## Calculated work function, surface energy and density of states near the Fermi level for films with (100) faces

What follows are calculated work function, surface energy and density of states near the Fermi level for 10 films with (100) faces. I did the calculations in VASP at the PBEsol level.

\begin{tabular}{lrrrrr}
\hline
crystal & crystal structure & film & work function (eV) & surface energy (J/m²) & DOS within 0.2 eV of the Fermi level (states/eV per atom) \\
\hline
TaWN2(100) & Pmn2\_1 & 7.6 Å & 3.9 & 1.7 & 0.40 \\
Ti2InNi2(100) & P4\_2/mnm & 6.8 Å & 4.0 & 2.2 & 1.11 \\
Al4CuRu(100) & I422 & 8.9 Å & 4.3 & 1.8 & 0.57 \\
Cu2Sb(100) & P4/nmm & 5.9 Å & 4.6 & 1.1 & 0.59 \\
Be3Ni(100) & I4/mmm & 6.3 Å & 4.8 & 2.6 & 0.43 \\
Fe3Co2Ni(100) & Cmmm & 5.7 Å & 4.9 & 2.6 & 1.01 \\
TaNi3(100) & Pmmn & 4.2 Å & 5.0 & 2.5 & 0.74 \\
Cu2As(100) & P4/nmm & 3.7 Å & 5.0 & 0.9 & 0.80 \\
MnCoB2(100) & Pmn2\_1 & 4.5 Å & 5.1 & 3.4 & 0.56 \\
NbVO4(100) & P-42\_1m & 9.4 Å & 5.3 & 1.1 & 0.42 \\
\hline
\end{tabular}

As far as I can tell, knowing the density of states near the Fermi level of a crystal in this set tells you little about its surface energy. The density of states near the Fermi level ranges from 0.40 states/eV per atom for TaWN2(100) up to 1.11 states/eV per atom for Ti2InNi2(100).

Among the 4 crystals that contain nickel, the mean density of states near the Fermi level is 0.82 states/eV per atom, compared with 0.56 states/eV per atom for the remaining ones. Although Al4CuRu(100) and MnCoB2(100) are about level in density of states near the Fermi level, at 0.57 states/eV per atom and 0.56 states/eV per atom, they are well apart in surface energy, at 1.8 J/m² and 3.4 J/m².